# Table of density and volume per atom for elemental crystals

This entry collects the density and volume per atom of 11 elemental crystals. The values are results of PBE calculations performed with VASP.

| crystal | density (g/cm³) | volume per atom (Å³) |
|---|---|---|
| Fe (Immm) | 8.6 | 10.80 |
| Ge (P2_1/m) | 6.0 | 20.21 |
| Sc (Cmcm) | 3.0 | 24.69 |
| Bi (P-1) | 9.4 | 36.99 |
| Mg (Cmcm) | 1.8 | 23.00 |
| C (bcc) | 3.0 | 6.68 |
| Sb (Fmmm) | 7.4 | 27.16 |
| Ta (diamond) | 10.5 | 28.50 |
| Be (I4_1/amd) | 1.6 | 9.38 |
| F (Pm-3m) | 3.0 | 10.40 |
| Yb (I4/mmm) | 8.4 | 34.21 |

Of the crystals in the table, Bi has the largest volume per atom, at 36.99 Å³, and C the smallest, at 6.68 Å³. A tendency is apparent: the volume per atom is mostly larger in those crystals where the density is higher. An exception is found in Fe and Sc. The density of Fe is higher (8.6 g/cm³ against 3.0 g/cm³), but its volume per atom, at 10.80 Å³, is smaller than that of Sc, at 24.69 Å³. In units of g/cm³, the density is 1.6605 times the mean atomic mass in u divided by the volume per atom in Å³.